We calculated the change in volume per atom and distance to the site's neighbours of 18 aluminium-doped crystals with GFN1-xTB in tblite and list the results below.

| crystal | crystal structure | defect | change in volume (%) | mean distance to neighbours (Å) |
|---|---|---|---|---|
| SiGe2 | P3m1 | Al-doped, +4.5% biaxial strain in the (0001) plane, cell of 24 atoms | 0.783 | 2.530 |
| Si4Ge3C | P-43m | Al-doped, cell of 32 atoms | 0.710 | 2.264 |
| Si3Ge5Sn2 | C2 | Al-doped, cell of 30 atoms | 0.441 | 2.472 |
| SiGe4 | R3m | Al-doped, cell of 30 atoms | 0.406 | 2.514 |
| Ru | hcp | Al-doped, cell of 36 atoms | 0.375 | 2.788 |
| Ge | diamond | Al-doped, cell of 32 atoms | 0.349 | 2.512 |
| SiGe7 | P-43m | Al-doped, cell of 64 atoms | 0.321 | 2.504 |
| SiGe3 | R3m | Al-doped, cell of 64 atoms | 0.178 | 2.501 |
| Ga2AsP | Cm | Al-doped, +2% biaxial strain in the (010) plane, cell of 32 atoms | -0.304 | 2.398 |
| Si3Ge4Sn | P-43m | Al-doped, cell of 32 atoms | -0.436 | 2.494 |
| Si5SnC6 | P3m1 | Al-doped, cell of 48 atoms | -0.461 | 2.013 |
| GaAs | zinc blende | Al-doped, cell of 32 atoms | -0.660 | 2.429 |
| Si7Ge6Sn | R3m | Al-doped, cell of 42 atoms | -0.709 | 2.523 |
| Ga5SbAs4 | R3m | Al-doped, cell of 30 atoms | -0.712 | 2.445 |
| Pd | fcc | Al-doped, cell of 27 atoms | -0.721 | 2.798 |
| Rh | fcc | Al-doped, cell of 27 atoms | -0.846 | 2.675 |
| Nb | bcc | Al-doped, cell of 32 atoms | -1.707 | 2.923 |
| TiN | rock salt | Al-doped, cell of 32 atoms | -3.022 | 2.038 |

The smallest distance to the site's neighbours, 2.013 Å, belongs to Al-doped Si5SnC6, and the largest, 2.923 Å, to Al-doped Nb. Ranked by change in volume per atom, the crystals show no orderly sequence in distance to the site's neighbours.